**Data on crystals that contain tin: transverse speed of sound and volume per atom**

The transverse speed of sound and volume per atom of the 17 crystals that contain tin in the following table are calculated values, obtained with SevenNet-l3i5 as implemented in SevenNet 0.13.0. The mean atomic mass needs no calculation of the crystal and is obtained from the formula alone.

```
crystal	structure	transverse speed of sound (km/s)	volume per atom (Å³)	mean atomic mass (u)
ZrSi2SnO8	I-4m2	4.191	11.18	33
TiGe4SnO12	C2	3.158	13.67	36
SrCaSn2O6	Fm-3m	3.935	13.67	46
ZnSnO3	Cm	2.138	13.22	46
SrSnF4	R-3m	2.391	16.81	47
Sr2RuSnO6	C2/m	2.779	13.27	49
HfGeSn2O8	P-1	3.606	11.91	51
RbSnF3	cubic perovskite	2.034	21.29	52
CdCu2SnO4	P-3m1	1.952	15.18	53
ZrHf2SnO8	Cmmm	3.445	12.86	58
ZrHf2SnO8	Cm	2.523	14.36	58
Si3Ge2Sn	P3m1	2.846	23.70	58
BaTiSnPbO6	Aem2	2.211	15.49	61
TiSnPb2O6	P4/mmm	3.053	13.29	68
InCuSn	P3m1	0.842	22.41	99
CaSn2Pb	P4/mmm	1.053	28.50	121
CoCuAu2Sn4	P2/m	1.432	20.68	124
```

Of all the crystals in the table, ZrSi2SnO8 shows the highest transverse speed of sound (4.191 km/s) and InCuSn the lowest (0.842 km/s). In general, a larger volume per atom goes along with a lower transverse speed of sound in this set. This is not without exceptions. Si3Ge2Sn, whose volume per atom of 23.70 Å³ is larger than that of CdCu2SnO4 (15.18 Å³), has a transverse speed of sound of 2.846 km/s, which is higher than the 1.952 km/s of CdCu2SnO4. A further exception concerns TiGe4SnO12 and ZnSnO3: TiGe4SnO12 has the larger volume per atom of the two, 13.67 Å³ against 13.22 Å³, yet its transverse speed of sound is higher than that of ZnSnO3, with 3.158 km/s compared with 2.138 km/s. For the 3 crystals that contain copper, the mean transverse speed of sound comes to 1.409 km/s, and for the others to 2.812 km/s.